## Calculated density, Fermi velocity and volume per atom for crystals of space group R3m

The values in the following table are the density, Fermi velocity and volume per atom of 9 crystals of space group R3m. I obtained them from PBEsol calculations carried out in the unnamed code.

```
crystal  density (g/cm³)  mean Fermi velocity (×10⁵ m/s)  volume per atom (Å³)
Mn2TeSe            4.862                             2.1                 27.02
HfVN2              8.543                             2.6                 12.51
HfVSiC             8.435                             2.8                 13.27
TiVSiC             4.815                             2.8                 11.98
TiVCN              5.718                             4.4                  9.06
BSbN2              6.330                             5.0                 10.53
GaInSbN            6.215                             5.3                 21.39
ZrHfCO            10.167                             6.9                 12.16
Si2GeC             3.976                             8.3                 14.70
```

Between volume per atom and Fermi velocity there is no evident link in these data. A mean Fermi velocity of 3.1 ×10⁵ m/s for the 4 crystals that contain vanadium stands against a mean of 5.5 ×10⁵ m/s for all others. The Fermi velocity ranges from 2.1 ×10⁵ m/s for Mn2TeSe to 8.3 ×10⁵ m/s for Si2GeC. A near match in volume per atom (11.98 Å³ for TiVSiC, 12.16 Å³ for ZrHfCO) does not bring a match in Fermi velocity, which is 2.8 ×10⁵ m/s and 6.9 ×10⁵ m/s respectively.